Results for sodium vacancies: outward shift of the neighbours, defect formation energy and maximum shift of a host atom

We calculated the outward shift of the neighbours, defect formation energy and maximum shift of a host atom of 7 sodium vacancies with PET-MAD-S 1.6, using UPET. The results are collected in the table.

| crystal | crystal structure | defect | mean outward shift of neighbours (Å) | defect formation energy (eV) | max. shift of a host atom (Å) |
|---|---|---|---|---|---|
| Na2Li4InSb | R-3m | Na vacancy, cell of 31 atoms | -0.148 | 0.6 | 0.621 |
| Na2CdSn | P6_3/mmc | Na vacancy, cell of 31 atoms | -0.130 | 0.8 | 0.456 |
| NaCu2 | cubic Laves | Na vacancy, cell of 47 atoms | -0.033 | 1.4 | 0.126 |
| NaAu2 | cubic Laves | Na vacancy, cell of 23 atoms | -0.042 | 1.4 | 0.236 |
| NaCuSe | P4/nmm | Na vacancy, cell of 23 atoms | -0.035 | 1.6 | 0.096 |
| NaCuAs | P6_3/mmc | Na vacancy, cell of 23 atoms | 0.000 | 2.4 | 0.013 |
| Na2Cd3S4 | P-43m | Na vacancy (site 2 of 2), cell of 35 atoms | -0.127 | 3.7 | 0.127 |

As a rule, the maximum shift of a host atom is smaller where the outward shift of the neighbours is larger, though the rule is not strict. Compare the Na vacancy in NaCu2 with the Na vacancy in NaCuSe. The outward shift of the neighbours of the Na vacancy in NaCu2 is larger (-0.033 Å against -0.035 Å), while its maximum shift of a host atom is larger (0.126 Å against 0.096 Å), contrary to the tendency. The mean maximum shift of a host atom is 0.078 Å for the 3 crystals that contain copper and 0.360 Å for all others.

We treat the defects as neutral, and the energies given are for exchange of atoms with the pure elements.